**Outward shift of the neighbours, defect formation energy and maximum shift of a host atom of point defects in crystals that contain zirconium**

The 13 point defects in crystals that contain zirconium in the following table were each treated with PET-MAD-S 1.6 in UPET 0.3.1, and the table shows the calculated outward shift of the neighbours, defect formation energy and maximum shift of a host atom.

```
crystal    crystal structure                                                                                defect  mean outward shift of neighbours (Å)  defect formation energy (eV)  max. shift of a host atom (Å)
ZrTi7N4                 Amm2                                             N vacancy (site 1 of 3), cell of 23 atoms                                   0.0                         4.817                            0.0
ZrZnNi4                F-43m                                                          Zr vacancy, cell of 23 atoms                                  -0.1                         4.568                            0.3
Zr3TiN4               P4/mmm  Zr vacancy (site 1 of 2), +0.75% biaxial strain in the (001) plane, cell of 31 atoms                                   0.1                         2.796                            0.1
ZrTi2N3                P-3m1                                   N vacancy (next to 3 Ti and 3 Zr), cell of 23 atoms                                   0.0                         2.774                            0.1
Zr3HfN4                 C2/m                                            Zr vacancy (site 1 of 3), cell of 31 atoms                                   0.1                         2.472                            0.1
Zr2Hf2C3N                R3m                                                     C-on-N antisite, cell of 32 atoms                                   0.0                         1.979                            0.0
ZrNb3B8               P6/mmm                                             B vacancy (site 1 of 2), cell of 23 atoms                                   0.1                         1.215                            0.1
Zr2Ir                 I4/mcm                                                   Zr-on-Ir antisite, cell of 24 atoms                                   0.1                         1.103                            0.1
ZrNbC2                  R-3m                                                   Nb-on-Zr antisite, cell of 28 atoms                                   0.0                         0.863                            0.0
ZrTiSi2               Pmc2_1                                                   Ti-on-Zr antisite, cell of 32 atoms                                   0.0                         0.396                            0.1
Zr4HfSe10               R-3m                                            Se vacancy (site 5 of 5), cell of 44 atoms                                   0.0                         0.173                            0.5
ZrHfN2                P4/mmm                                                   Zr-on-Hf antisite, cell of 32 atoms                                   0.0                        -0.197                            0.0
ZrHfAl4C5                R3m                                     Hf-on-Al antisite (site 2 of 4), cell of 33 atoms                                   0.1                        -0.253                            0.1
```

Knowing the outward shift of the neighbours of a crystal in this table tells us little about its defect formation energy. The 5 crystals that contain hafnium have a mean defect formation energy of 0.835 eV, compared with 2.317 eV for the others. The defects considered here carry no charge. Their energies are given for atoms exchanged with the pure elements.